For 12 crystals of space group P2_1/c I computed the band gaps with HSE06@PBE. The calculations were carried out in GPAW 26.7.0, and the table summarizes the results. For the geometries, I used structures relaxed beforehand with a different method, PBEsol. Unlike the other columns, the mean atomic mass is not a result of the calculations but is fixed by the formula.

\begin{tabular}{lrr}
\hline
crystal & band gap (eV) & mean atomic mass (u) \\
\hline
LiBO2 & 7.5 & 12.44 \\
SiP2O7 & 7.4 & 20.20 \\
NaCO2 & 5.2 & 16.75 \\
MgNb2O6 & 5.2 & 34.01 \\
Pb2P2O7 & 5.1 & 53.49 \\
SrLa2ZrO6 & 4.9 & 55.27 \\
SnSiO4 & 4.0 & 35.13 \\
SrSnO2 & 2.5 & 59.58 \\
RbBSe3 & 2.4 & 66.64 \\
LiSe2C & 1.3 & 44.22 \\
K5SnAs3 & 1.3 & 59.89 \\
OsP4 & 1.2 & 62.83 \\
\hline
\end{tabular}

Crystals with a higher mean atomic mass tend to have a smaller band gap, although the trend is not strict. This does not hold for SrSnO2 and LiSe2C. Although SrSnO2 has the higher mean atomic mass (59.58 u against 44.22 u), its band gap (2.5 eV) is larger than that of LiSe2C (1.3 eV). A further exception is found for Pb2P2O7 and SnSiO4: Pb2P2O7 has the higher mean atomic mass (53.49 u against 35.13 u), yet its band gap of 5.1 eV is larger than the 4.0 eV of SnSiO4. The band gap ranges from 1.2 eV for OsP4 to 7.5 eV for LiBO2. The mean band gap is 5.2 eV among the 8 crystals that contain oxygen and 1.6 eV among those that do not.